Here are 8 crystals of three elements, each with its electron–phonon coupling constant, basal-plane phonon-limited resistivity at 300 K, basal-plane product of resistivity and mean free path and volume per atom. None of these numbers is measured. They come from PBEsol calculations that I ran in the unnamed plane-wave code.

| crystal | structure | electron–phonon coupling λ | basal-plane phonon-limited resistivity at 300 K (μΩ cm) | basal-plane product of resistivity and mean free path (×10⁻¹⁶ Ω m²) | volume per atom (Å³) |
|---|---|---|---|---|---|
| Ta3AlRu2 | P4/mmm | 0.711 | 35.52 | 9.63 | 15.99 |
| WMoGe | R3m | 0.841 | 52.84 | 13.28 | 15.58 |
| Ga4CuIr | I422 | 0.826 | 26.62 | 9.63 | 15.22 |
| Pt2SiGe | P4mm | 0.205 | 12.36 | 21.75 | 15.04 |
| ZrTaC2 | P-4m2 | 0.377 | 17.10 | 13.50 | 14.83 |
| Al3CoCu | P3m1 | 0.134 | 5.76 | 12.95 | 13.82 |
| Ti2AlN | R-3m | 0.288 | 21.60 | 16.37 | 12.98 |
| Al3Co2Ag | P4/mmm | 0.193 | 12.21 | 12.82 | 12.81 |

If I sort the table by volume per atom, Ta3AlRu2 comes out on top at 15.99 Å³ and Al3Co2Ag at the bottom at 12.81 Å³. Crystals with a larger volume per atom mostly turn out to have a larger electron–phonon coupling constant as well.

Ta3AlRu2 and WMoGe break the pattern. With 15.99 Å³, Ta3AlRu2 has the larger volume per atom (against 15.58 Å³ for WMoGe), while its electron–phonon coupling constant of 0.711 is smaller than the 0.841 of WMoGe. The 4 crystals that contain aluminium average 13.90 Å³ in volume per atom. The remaining ones average 15.17 Å³.